Calculated surface energy, mean nearest-neighbour distance and band gap for films that contain arsenic

I calculated the surface energy, mean nearest-neighbour distance and band gap of 9 films that contain arsenic with PBEsol, using the unnamed plane-wave code, and the values are collected in the table below.

```
crystal,crystal structure,film,surface energy (J/m²),mean nearest-neighbour distance (Å),band gap (eV)
AlGaAsN(11-20),P3m1,10.6 Å,-0.100,2.030,0.30
Al2GaAsP2(010),Imm2,5.9 Å,0.951,2.366,0.24
RuAs2(010),Pnnm,6.2 Å,1.519,2.378,0.00
Ga4SbAsP2(010),Cm,8.0 Å,0.666,2.387,0.91
Ni2SbAs(11-20),P-6m2,9.4 Å,1.108,2.394,0.00
Ga2InAs3(100),Imm2,8.2 Å,0.607,2.468,0.99
Al2GaIn2As5(11-20),R3m,6.2 Å,0.674,2.497,0.32
MoAs2(010),C2/m,9.8 Å,1.618,2.527,0.00
Sc6As2S(110),C2/m,3.5 Å,1.508,2.560,0.00
```

The band gap of Ga4SbAsP2(010) is 0.91 eV and that of Al2GaIn2As5(11-20) is 0.32 eV, even though their surface energies are nearly equal (0.666 J/m² and 0.674 J/m²). As far as I can see, band gap tends to drop as surface energy rises in this set.

One case that goes against this is Ga4SbAsP2(010) and AlGaAsN(11-20): Ga4SbAsP2(010) has the higher surface energy of the two (0.666 J/m² against -0.100 J/m²), yet its band gap of 0.91 eV is larger than the 0.30 eV of AlGaAsN(11-20). If I take only the 5 crystals that contain gallium, the band gap averages 0.55 eV. The others average 0.00 eV.